The following 12 point defects in crystals that contain nitrogen are listed with their density of states near the Fermi level, change in volume per atom and distance to the site's neighbours, as calculated in VASP with PBE.

```
crystal     crystal structure                                          defect  DOS within 0.4 eV of the Fermi level (states/eV per atom)  change in volume (%)  mean distance to neighbours (Å)
TaN                   WC type                      Bi-doped, cell of 36 atoms                                                       0.10                 2.291                             2.44
HfN                 NiAs type  25% Zr, −3% biaxial strain in the (0001) plane                                                       0.29                 0.448                             2.27
Hf4CN3                  Pm-3m                       H-doped, cell of 32 atoms                                                       0.29                 0.051                             2.30
Hf3TaC2N2                R-3m                      Ti-doped, cell of 32 atoms                                                       0.30                -0.929                             2.24
Zr7HfN8                I4/mmm                                        14.3% Sn                                                       0.32                 2.689                             2.34
ZrHfN2                   C2/m                                           25% O                                                       0.34                 0.395                             2.36
Hf2NbN3                 P-3m1                       W-doped, cell of 24 atoms                                                       0.35                -0.521                             2.24
Zr4NbN5                  C2/m                                           20% O                                                       0.35                 0.546                             2.37
ZrHfTiN3                 I4mm                                         6.67% O                                                       0.38                 0.209                             2.34
Zr2HfTi3N6               P3m1                                         16.7% O                                                       0.40                 0.479                             2.30
Ti5NbN6                 P-3m1                                         4.17% C                                                       0.43                 0.282                             2.12
ZrTi2N3                  Immm                      Nb-doped, cell of 30 atoms                                                       0.44                -0.992                             2.21
```

Change in volume per atom: maximum 2.689 % (Zr7HfN8 with 14.3% Sn), minimum -0.992 % (Nb-doped ZrTi2N3). Crystals with a larger distance to the site's neighbours mostly have a larger change in volume per atom as well. Compare ZrHfTiN3 with 6.67% O and HfN with 25% Zr: distance to the site's neighbours 2.34 Å against 2.27 Å, change in volume per atom 0.209 % against 0.448 %. Here the larger distance to the site's neighbours comes with a change in volume per atom that is smaller.